The data set covers 11 films that contain indium. For each of them the work function and density of states near the Fermi level were calculated in SIESTA with LDA, and the results are listed in the table. The geometries come from an earlier relaxation with PBEsol and were kept as they were for the present calculations.

| crystal | crystal structure | film | work function (eV) | DOS within 0.2 eV of the Fermi level (states/eV per atom) |
|---|---|---|---|---|
| Sc2In(10-10) | P6_3/mmc | 17.3 Å | 3.5 | 1.165 |
| ScIn2S3(001) | – | 8 Å, In at the surface | 4.5 | 0.898 |
| GaInP2(11-20) | R-3m | 5.6 Å | 4.9 | 0.705 |
| InNi2AuBi(11-20) | P3m1 | 6.5 Å | 4.6 | 0.593 |
| NbInSi2(11-20) | R3m | 6.9 Å | 4.6 | 0.497 |
| InAgSeS(11-20) | R3m | 5.8 Å | 4.9 | 0.494 |
| In5Sn(10-10) | R32 | 6.6 Å | 4.0 | 0.479 |
| In4AuPdSb4(010) | C222 | 17.7 Å | 4.3 | 0.436 |
| AlIn3Pt2(010) | Cmmm | 18.8 Å | 4.5 | 0.423 |
| InBSbN(11-20) | R3m | 9.0 Å | 4.6 | 0.286 |
| InCu3O2(0001) | R-3m | 9.7 Å | 4.8 | 0.047 |

In this table, the density of states near the Fermi level and the work function show no clear relation to each other.